The ionisation energy, electron affinity and band gap in the following table are calculated values. They were obtained with PBE0@PBE in GPAW 26.7.0 for 7 sheets that contain aluminium. For the structure relaxation, r2SCAN was used, which is not the method behind the values shown here.

\begin{tabular}{lrrr}
\hline
crystal & ionisation energy (eV) & electron affinity (eV) & band gap (eV) \\
\hline
Al3Se2S & 6.716 & 3.3 & 3.377 \\
AlSe & 6.628 & 3.3 & 3.356 \\
Al2GaIn3Te2Se4 & 6.449 & 3.5 & 2.977 \\
AlGa3Te4 & 5.676 & 3.3 & 2.371 \\
AlGaTe2 & 5.666 & 3.0 & 2.639 \\
Al3GaTe4 & 5.591 & 2.9 & 2.669 \\
AlTe & 5.534 & 2.7 & 2.785 \\
\hline
\end{tabular}

In most cases, the crystals whose electron affinity is larger are also those whose ionisation energy is higher. One exception is Al2GaIn3Te2Se4, whose electron affinity of 3.5 eV is larger than the 3.3 eV of Al3Se2S, whilst its ionisation energy, 6.449 eV, is lower than 6.716 eV. Averaged over the 3 crystals that contain selenium, the ionisation energy comes to 6.598 eV. The other crystals average 5.617 eV. The highest ionisation energy in the table belongs to Al3Se2S and the lowest ionisation energy to AlTe.